Listed here are 12 point defects in crystals that contain tin together with their distance to the site's neighbours, change in volume per atom and density of states near the Fermi level, each calculated with PBEsol in the unnamed plane-wave code.

\begin{tabular}{lrrrrr}
\hline
crystal & crystal structure & defect & mean distance to neighbours (Å) & change in volume (\%) & DOS within 0.4 eV of the Fermi level (states/eV per atom) \\
\hline
Si3Ge3Sn2C2 & R3m & Ga-doped, cell of 30 atoms & 1.98 & -2.140 & 0.17 \\
InNi3Sn2 & P6/mmm & Ga-doped, cell of 36 atoms & 2.54 & -0.816 & 0.43 \\
Ge5Sn7 & Cm & 7.14\% As & 2.63 & -1.030 & 0.23 \\
Ni3Cu3Sn2 & Pm & 25\% Cd & 2.66 & -0.542 & 0.54 \\
Si3GeSn4 & R3m & 6.25\% In, +1\% biaxial strain in the (0001) plane & 2.73 & 0.602 & 0.21 \\
MgAu2Sn2Pb & R3m & 25\% Ge & 2.74 & -2.351 & 0.39 \\
Co2AuSn & Pmmm & 12.5\% In, +1\% biaxial strain in the (100) plane & 2.75 & 0.450 & 1.07 \\
Ni4CuAuSn2 & R-3m & Cd-doped, cell of 32 atoms & 2.78 & -0.192 & 0.57 \\
HgSn2Pb3Se6 & P-1 & Sb-doped, cell of 36 atoms & 2.91 & -0.332 & 0.19 \\
SnAs & rock salt & 6.25\% Sb & 2.96 & 1.433 & 0.36 \\
GeSn2Te4 & P-1 & Sb-doped, cell of 35 atoms & 3.05 & 0.360 & 0.38 \\
Ag5HgSn2 & Pm & 10\% Pb & 3.17 & 6.445 & 0.33 \\
\hline
\end{tabular}

- On the whole, the change in volume per atom is larger where the distance to the site's neighbours is larger, though the tendency is not strict.
- Sb-doped HgSn2Pb3Se6 and Si3GeSn4 with 6.25% In run against this tendency. Sb-doped HgSn2Pb3Se6 has the larger distance to the site's neighbours of the two (2.91 Å against 2.73 Å), yet its change in volume per atom is smaller (-0.332 % against 0.602 %).
- The largest change in volume per atom in the table belongs to Ag5HgSn2 with 10% Pb, at 6.445 %. The smallest belongs to MgAu2Sn2Pb with 25% Ge, at -2.351 %.